The table lists the minimum direct gap, formation energy and mean nearest-neighbour distance of 11 crystals of space group P3_221. All values were calculated with PBEsol in VASP 6.6.1.

| crystal | minimum direct gap (eV) | formation energy (eV/atom) | mean nearest-neighbour distance (Å) |
|---|---|---|---|
| CO2 | 6.268 | -0.899 | 1.394 |
| SiO2 | 5.991 | -2.882 | 1.621 |
| AlPO4 | 5.737 | -2.727 | 1.570 |
| AlNO4 | 5.671 | -1.117 | 1.439 |
| HfO2 | 4.629 | -3.284 | 1.936 |
| AlAsO4 | 4.021 | -2.033 | 1.706 |
| TiO2 | 3.471 | -3.038 | 1.808 |
| AlSbO4 | 2.666 | -1.931 | 1.781 |
| SiS2 | 2.440 | -0.559 | 2.143 |
| GeS2 | 1.816 | -0.258 | 2.234 |
| AlBiO4 | 1.233 | -1.543 | 1.808 |

No crystal in the table exceeds the mean nearest-neighbour distance of GeS2, which is 2.234 Å. None falls below that of CO2, which is 1.394 Å. Where the minimum direct gap is larger, the mean nearest-neighbour distance is mostly smaller. HfO2 does not fit this pattern when set beside AlSbO4. Its minimum direct gap is larger, 4.629 eV against 2.666 eV. Its mean nearest-neighbour distance is larger, 1.936 Å against 1.781 Å. The mean nearest-neighbour distance increases at every step of the series AlNO4 1.439 Å, AlPO4 1.570 Å, AlAsO4 1.706 Å, AlSbO4 1.781 Å, AlBiO4 1.808 Å. Only one element is replaced, each time by the next one down its group.